Below are 20 crystals of two elements with their density of states near the Fermi level and Drude plasma energy. The values come from PBEsol calculations run in VASP 6.6.1.

| crystal | DOS within 0.2 eV of the Fermi level (states/eV per atom) | Drude plasma energy (eV) |
|---|---|---|
| InTl (R-3m) | 0.464 | 9.2 |
| V5Ru (Cmmm) | 0.970 | 6.2 |
| Ni2W (Cmcm) | 0.450 | 3.4 |
| AlCo3 (Cu3Au type) | 1.583 | 4.4 |
| LiAg (I4_1/amd) | 0.318 | 6.8 |
| AgMo (Cmme) | 0.606 | 6.3 |
| HfBe5 (P6/mmm) | 0.228 | 3.7 |
| WSi2 (I4/mmm) | 0.084 | 2.8 |
| Ga3Ag2 (P-3m1) | 0.386 | 7.8 |
| NiCu3 (Pmm2) | 0.542 | 5.8 |
| TiW4 (R-3m) | 0.434 | 5.6 |
| AgRe2 (Fmmm) | 0.617 | 7.2 |
| NbW2 (Fmmm) | 0.443 | 7.4 |
| AlCu2 (Cmcm) | 0.290 | 7.9 |
| Fe3Si (Cu3Au type) | 0.901 | 3.6 |
| CuPt2 (I4/mmm) | 1.206 | 6.6 |
| Pd3Sn (I4/mmm) | 0.343 | 6.2 |
| AlAg (P4/mmm) | 0.373 | 8.4 |
| CuRh (Pmmn) | 1.313 | 5.1 |
| LaZn5 (P6/mmm) | 0.386 | 4.2 |

InTl has the highest Drude plasma energy in the table, 9.2 eV. The lowest Drude plasma energy belongs to WSi2, at 2.8 eV. Between the Drude plasma energy and the density of states near the Fermi level, this table shows no clear connection.